I ran r2SCAN calculations in Quantum ESPRESSO for 13 crystals that contain oxygen. The table gives their net spin moments per atom. The crystal structures had been relaxed beforehand with PBEsol, a different method from the one used here. The mean atomic mass is simply taken from the composition.

\begin{tabular}{lrr}
\hline
crystal & net moment per atom (μB) & mean atomic mass (u) \\
\hline
TiMnO3 (R-3) & 0.00 & 30.16 \\
NaNiO2 (C2/m) & 0.00 & 28.42 \\
TiAl3O6 (R3) & 0.10 & 22.48 \\
TiNbO4 (Pc) & 0.17 & 34.13 \\
Ba2TaVO6 (P4/mmm) & 0.19 & 60.25 \\
Sr3LiRuO6 (R-3c) & 0.27 & 42.44 \\
Ti2MnPdO6 (R3) & 0.30 & 35.31 \\
Hf2NbFeO8 (Cmm2) & 0.42 & 52.81 \\
Ba2MnWO6 (Fm-3m) & 0.50 & 60.94 \\
Ca3Mn2O7 (Cmcm) & 0.50 & 28.51 \\
TiMnO3 (Imma) & 1.00 & 30.16 \\
Fe3NiO6 (R3) & 1.22 & 32.22 \\
TiFe3O6 (R3) & 1.40 & 31.14 \\
\hline
\end{tabular}

Averaged over the 3 crystals that contain iron, the net spin moment per atom is 1.01 μB. For the rest it is 0.30 μB. Sorting by mean atomic mass doesn't bring the net spin moment per atom into any clear order.

Not all of these crystals are known to be makeable. Calculations of this kind cannot settle that. Some exist only on paper.